Formation energy and minimum direct gap in crystals that contain indium

Using the unnamed code and r2SCAN+D3(BJ), I worked out the formation energy and minimum direct gap of 13 crystals that contain indium. The results are gathered in the table.

| crystal | structure | formation energy (eV/atom) | minimum direct gap (eV) |
|---|---|---|---|
| AlGa3InSb5 | R3m | -0.1947 | 0.19 |
| ZnIn2SiO6 | I4/m | -1.9158 | 1.39 |
| Zn2InCuS4 | I-42m | -0.8561 | 1.26 |
| Al3GaIn4S12 | R3 | -0.9752 | 1.90 |
| YSc2InN4 | I-4m2 | -1.5868 | 1.16 |
| In7As6P | R3 | -0.3688 | 0.29 |
| In2SbBr | Cm | -0.3585 | 0.69 |
| GaInP2 | P3m1 | -0.3941 | 1.10 |
| In2GeTe | I-42d | -0.2258 | 0.25 |
| In2Bi2Te3S3 | Pm | -0.4454 | 0.86 |
| LiIn2AgSe4 | I-4 | -0.7773 | 1.32 |
| GaInAsP | Cm | -0.3739 | 0.79 |
| AlInCu2O4 | P-3m1 | -1.7039 | 1.86 |

As a rule of thumb, the formation energy and the minimum direct gap pull in opposite directions here: where the formation energy is higher, the minimum direct gap tends to be smaller. The tendency does not hold for Al3GaIn4S12 compared with ZnIn2SiO6. Although the formation energy of Al3GaIn4S12 is higher (-0.9752 eV/atom against -1.9158 eV/atom), its minimum direct gap, 1.90 eV, is larger than the 1.39 eV of ZnIn2SiO6. Of all the crystals in the table, Al3GaIn4S12 has the largest minimum direct gap, 1.90 eV. The smallest minimum direct gap, 0.19 eV, belongs to AlGa3InSb5.